The table below lists the work function, density of states near the Fermi level and maximum atomic spin moment of 9 films with (001) faces, all calculated with RPBE in GPAW. Structural relaxation had been carried out earlier with PBEsol, and the relaxed structures were used as given.

```
crystal        crystal structure                     film  work function (eV)  DOS within 0.2 eV of the Fermi level (states/eV per atom)  max. spin moment of an atom (μB)
Mn3Cd2S5(001)                  –  12 Å, Cd at the surface                 2.8                                                       0.43                             3.893
MnS(001)                       –  12 Å, Mn at the surface                 3.8                                                       0.58                             3.940
Fe5B3P2(001)                   –    7 Å, P at the surface                 4.8                                                       0.62                             1.496
Al2Fe5B3(001)                  –   7 Å, Al at the surface                 3.9                                                       0.63                             1.756
Ga2Fe5B3(001)                  –   7 Å, Ga at the surface                 4.1                                                       0.65                             1.738
FeB(001)                       –    7 Å, B at the surface                 4.8                                                       0.78                             1.706
Co3Cu2(001)                    –   9 Å, Cu at the surface                 4.4                                                       0.95                             1.653
Co(001)                      fcc                    8.7 Å                 3.7                                                       1.18                             1.813
Co3Ru2(001)                    –   9 Å, Ru at the surface                 4.9                                                       1.39                             1.727
```

The largest maximum atomic spin moment in the table was found for MnS(001) (3.940 μB), the smallest maximum atomic spin moment for Fe5B3P2(001) (1.496 μB). On the whole, the work function was smaller where the maximum atomic spin moment was larger, although the tendency was not strict.

The tendency did not hold for Co3Ru2(001) and Co3Cu2(001). Although the maximum atomic spin moment of Co3Ru2(001) was larger (1.727 μB, compared with 1.653 μB), its work function came out larger (4.9 eV, compared with 4.4 eV). We compared the 4 crystals that contain boron with the rest: their mean maximum atomic spin moment was 1.674 μB, compared with 2.605 μB for the others. Although their maximum atomic spin moment was almost equal, at 3.893 μB for Mn3Cd2S5(001) and 3.940 μB for MnS(001), the work function differed clearly, with 2.8 eV for Mn3Cd2S5(001) and 3.8 eV for MnS(001).